Listed below are the density and mean nearest-neighbour distance of 10 crystals of space group P-3m1. None of the values is taken from experiment: each was calculated with PBE+D3(BJ), with VASP used for the runs.

```
crystal    density (g/cm³)  mean nearest-neighbour distance (Å)
ZrPt4Se10            8.841                                2.556
Al2Se3               4.521                                2.505
In2Se3               6.053                                2.717
Hf3TiS8              5.625                                2.480
CaLi2SiO4            2.823                                1.929
VPt3Se8              8.770                                2.515
MgB2H8               0.906                                1.273
VSn2S6               4.312                                2.508
Al2GePbO6            6.033                                1.906
Ga2Se3               5.756                                2.548
```

If the crystals are compared pairwise, the one with the higher density mostly also has the larger mean nearest-neighbour distance. Exceptions do occur. For Al2GePbO6, a density of 6.033 g/cm³ is found together with a mean nearest-neighbour distance of 1.906 Å, and for VSn2S6, a density of 4.312 g/cm³ together with a mean nearest-neighbour distance of 2.508 Å. Thus Al2GePbO6 has the higher density, but its mean nearest-neighbour distance is smaller. The crystals In2Se3 and Al2GePbO6 have nearly the same density (6.053 g/cm³ and 6.033 g/cm³), yet their values of mean nearest-neighbour distance differ clearly: 2.717 Å against 1.906 Å.